What follows is a table of 9 crystals of space group I-42d with their minimum optical phonon frequency and maximum zone-centre phonon frequency without LO shift, each value calculated with r2SCAN in the unnamed plane-wave code.

```
crystal  min. optical phonon at Γ (cm⁻¹)  max. phonon at Γ, no LO shift (cm⁻¹)
AlAuSe2                            −28.9                                349.56
GePbP2                              47.8                                376.05
CuBiS2                             −40.4                                272.56
AlCuS2                              82.3                                442.12
Hg2SeS                              14.8                                258.83
AlAgSe2                             27.7                                360.25
CuPN2                              115.8                               1016.38
GeS2                               101.5                                403.67
AlCuSe2                             64.6                                367.01
```

CuPN2 comes out with the highest minimum optical phonon frequency in the table (115.8 cm⁻¹), and CuBiS2 with the lowest minimum optical phonon frequency (−40.4 cm⁻¹). The minimum optical phonon frequency and the maximum zone-centre phonon frequency without LO shift broadly go together here, so that a higher minimum optical phonon frequency usually comes with a higher maximum zone-centre phonon frequency without LO shift.

Hg2SeS and AlAuSe2 go against the trend. With a minimum optical phonon frequency of 14.8 cm⁻¹, Hg2SeS lies above AlAuSe2 at −28.9 cm⁻¹, while its maximum zone-centre phonon frequency without LO shift is lower, at 258.83 cm⁻¹ against 349.56 cm⁻¹. Take AlCuSe2 64.6 cm⁻¹, AlAgSe2 27.7 cm⁻¹, AlAuSe2 −28.9 cm⁻¹, where one element moves down its group and the rest stay the same. The minimum optical phonon frequency goes down at every step. The table lists the phonon frequencies, and any that are negative are really imaginary. That is the sign that the structure is not stable in this particular form.